**Table of band gap and effective electron mass for crystals that contain oxygen**

This table contains 13 crystals that contain oxygen together with their band gap and effective electron mass, each calculated with optB88-vdW as implemented in CP2K.

| crystal | structure | band gap (eV) | electron mass (mₑ) |
|---|---|---|---|
| SnO2 | Pbcn | 0.83 | 0.1 |
| GeSnO4 | I4_1/a | 0.83 | 0.1 |
| MgGaInO4 | R3m | 1.84 | 0.2 |
| SnO2 | C2/c | 0.97 | 0.3 |
| MgO | P4/mmm | 1.69 | 0.4 |
| HfSnO4 | I4_1/a | 3.06 | 0.4 |
| Si3GeO8 | P2/m | 3.46 | 0.4 |
| GeO2 | C2/c | 3.27 | 0.4 |
| Ti3GeO8 | P2/m | 1.54 | 0.8 |
| ZrTiPb2O6 | P4mm | 1.80 | 0.9 |
| ZrO2 | Pbcn | 4.25 | 1.6 |
| TiO2 | P2_1/c | 2.22 | 2.0 |
| CO2 | C2/c | 6.84 | 2.3 |

- In general, the effective electron mass is larger where the band gap is larger.
- One deviation concerns Si3GeO8 and ZrTiPb2O6: with 3.46 eV against 1.80 eV, Si3GeO8 has the larger band gap, yet its effective electron mass, 0.4 mₑ, is smaller than the 0.9 mₑ of ZrTiPb2O6.
- The same deviation occurs for MgGaInO4 relative to Ti3GeO8. The larger band gap belongs to MgGaInO4 (1.84 eV vs. 1.54 eV), but its effective electron mass is smaller (0.2 mₑ vs. 0.8 mₑ).